Below are 8 crystals of space group P-3m1 that contain selenium with their band gaps, as calculated in FLEUR with LDA (VWN). The structures used here come from an earlier relaxation with rev-vdW-DF2. The mean atomic mass is not a calculated result. It follows directly from the formula. Keep in mind that LDA (VWN) tends to give band gaps smaller than the measured values.

```
crystal    band gap (eV)  mean atomic mass (u)
NbSeS              0.000                  68.0
ZnCdSe2            0.732                  83.9
VTeSe              0.000                  85.8
HfMo2Se6           0.000                  93.8
Ca2Bi2Se5          0.699                  99.2
Sr2Bi2Se5          0.526                 109.8
Cd2Bi2Se5          0.201                 115.3
Ba2Bi2Se5          0.412                 120.8
```

There is no clear pattern linking the band gap to the mean atomic mass in this table. The band gap decreases steadily as we step down the group: Ca2Bi2Se5 0.699 eV, Sr2Bi2Se5 0.526 eV, Ba2Bi2Se5 0.412 eV.